# Poisson's ratio and Young's modulus of crystals that contain oxygen

Below are 16 crystals that contain oxygen with their Poisson's ratio and Young's modulus. All values were calculated with PET-OMAD-S+D3(BJ) using UPET 0.3.1.

| crystal | structure | Poisson's ratio | Young's modulus (GPa) |
|---|---|---|---|
| SrSnO3 | cubic perovskite | 0.249 | 239.5 |
| GeSnO4 | Cmmm | 0.300 | 257.9 |
| GaWBiO6 | P312 | 0.310 | 160.4 |
| Na4VInO6 | Cm | 0.315 | 55.4 |
| InCuW2O8 | P2 | 0.348 | 136.0 |
| LiInW2O8 | P2 | 0.313 | 131.4 |
| BaSnO3 | cubic perovskite | 0.237 | 249.3 |
| AlInO3 | R3m | 0.307 | 229.6 |
| AlIO | Pmmn | 0.257 | 77.4 |
| LaOF | half-Heusler | 0.202 | 387.8 |
| BaTiO3 | cubic perovskite | 0.229 | 289.0 |
| Li2NbBiO6 | R3 | 0.233 | 125.7 |
| Na3LiVInO6 | P1 | 0.373 | 35.3 |
| LaOF | R-3m | 0.212 | 205.8 |
| NaLi3VInO6 | P1 | 0.316 | 69.0 |
| LuScV2O8 | I-4m2 | 0.343 | 146.6 |

- Na3LiVInO6 has the highest Poisson's ratio (0.373), while LaOF (half-Heusler) has the lowest Poisson's ratio (0.202).
- As a tendency, a higher Young's modulus goes with a lower Poisson's ratio.
- Compare AlInO3 with Li2NbBiO6: the Young's modulus is 229.6 GPa against 125.7 GPa, so higher for AlInO3, while the Poisson's ratio of AlInO3 is higher, 0.307 against 0.233.